Crystals that contain copper: elastic constant C33, elastic constant C11, density and elastic constant C13

For 9 crystals that contain copper we calculated the elastic constant C33, elastic constant C11, density and elastic constant C13 with MACE-MPA-0 in MACE, and the table collects those values.

```
crystal     structure  C33 (GPa)  C11 (GPa)  density (g/cm³)  C13 (GPa)
MgCdCuO3         P3m1     104.72        139             5.10         87
CuGeO2           P3m1     107.71        113             5.35         80
Zn3Cu2O5          R3m     184.96        186             5.51         91
YCoCuP2         I-4m2     113.10        227             6.28         61
Cu2ReMoO6         R-3     200.94        240             7.48        132
TiCuAgRu         P4mm      94.03        147             8.79         90
FeCo3Cu3Mo      P-4m2     231.20        236             9.07        137
Ti4FeCuIr2       R-3m     289.80        262             9.89        120
Cu5Ir            R-3m     318.30        266            10.39         20
```

Now compare density with elastic constant C11: crystals with a higher density mostly have a higher elastic constant C11 too. If you compare TiCuAgRu with YCoCuP2, it goes against the trend. TiCuAgRu has the higher density (8.79 g/cm³ against 6.28 g/cm³), and still its elastic constant C11 (147 GPa) is lower than that of YCoCuP2 (227 GPa). For the density, the 4 crystals that contain oxygen give a mean of 5.86 g/cm³, and all the others a mean of 8.88 g/cm³. Among these crystals, Cu5Ir has the highest density, 10.39 g/cm³, while MgCdCuO3 has the lowest, 5.10 g/cm³.